### Point defects in crystals that contain aluminium: substitution energy and change in volume per atom

For 13 point defects in crystals that contain aluminium, the table gives the substitution energy and change in volume per atom obtained from r2SCAN calculations in the unnamed plane-wave code.

\begin{tabular}{lrrrr}
\hline
crystal & crystal structure & defect & substitution energy (eV) & change in volume (\%) \\
\hline
Al2CuAgTe4 & I-4 & P-doped, cell of 32 atoms & 0.8 & -2.24 \\
AlIn4Sb2P3 & R3m & Si-doped, cell of 30 atoms & 1.2 & -1.95 \\
AlPd & CsCl type & Ni-doped, cell of 32 atoms & 0.6 & -1.00 \\
Ti2AlC & P6\_3/mmc & N-doped, cell of 32 atoms & -2.0 & -0.72 \\
AlGa3As2P2 & Cm & Zn-doped, cell of 32 atoms & 1.3 & -0.29 \\
Al4NiPt3 & R3 & Co-doped, cell of 32 atoms & 0.9 & -0.08 \\
Ba3Al3Ga2 & P6\_3/mmc & K-doped, cell of 32 atoms & 1.2 & -0.07 \\
AlGaIn2Sb4 & P3m1 & Mg-doped, −2.4\% biaxial strain in the (0001) plane, cell of 32 atoms & -0.3 & 0.24 \\
Al2InN3 & Cm & O-doped, cell of 36 atoms & -1.6 & 0.31 \\
AlGa2In2Sb5 & R3m & Cd-doped, cell of 40 atoms & 0.7 & 0.49 \\
ZnAlGaSe4 & I-4 & In-doped, cell of 35 atoms & 0.1 & 1.10 \\
Al3GaP2N2 & P3m1 & In-doped, cell of 32 atoms & 0.4 & 1.81 \\
AlGaO3 & R32 & Zr-doped, cell of 40 atoms & 2.6 & 4.24 \\
\hline
\end{tabular}

For these crystals, knowing the change in volume per atom says little about the substitution energy. Of all entries, Zr-doped AlGaO3 shows the highest substitution energy and N-doped Ti2AlC the lowest, with 2.6 eV and −2.0 eV respectively.